### Computed defect formation energy and gap between filled and empty levels of point defects in crystals that contain yttrium

The following defect formation energy and gap between filled and empty levels of 7 point defects in crystals that contain yttrium were calculated with the unnamed plane-wave code at the r2SCAN+D3(BJ) level.

```
crystal       crystal structure                                             defect  defect formation energy (eV)  gap between filled and empty levels (eV)
Y3Sc2Al3O12               Ia-3d                Sc-on-Al antisite, cell of 80 atoms                         −0.35                                     5.119
YAl6GaIn4N12                 P1  Ga-on-In antisite (site 1 of 4), cell of 24 atoms                         −0.91                                     2.223
YInCdO4                     R3m                   O interstitial, cell of 29 atoms                          0.47                                     1.452
Y2O3                       Ia-3                        O vacancy, cell of 39 atoms                          7.12                                     1.322
BaY2O4                   spinel                        O vacancy, cell of 27 atoms                          6.77                                     1.129
LaYO3                       R32          O vacancy (site 1 of 2), cell of 39 atoms                          7.12                                     0.975
La5YO9                       Cm          O vacancy (site 4 of 9), cell of 44 atoms                          6.93                                     0.697
```

The gap between filled and empty levels of the Sc-on-Al antisite in Y3Sc2Al3O12, 5.119 eV, is the largest gap between filled and empty levels listed, while that of the O vacancy in La5YO9, 0.697 eV, is the smallest gap between filled and empty levels. As a rule, though not strictly, the defect formation energy falls as the gap between filled and empty levels rises in this table. Compare the O vacancy in Y2O3 with the O vacancy in La5YO9: the gap between filled and empty levels is 1.322 eV against 0.697 eV, while the defect formation energy is 7.12 eV against 6.93 eV, so the defect formation energy of the O vacancy in Y2O3 is higher despite its larger gap between filled and empty levels. The defects are neutral, and their energies are for atoms exchanged with the pure elements.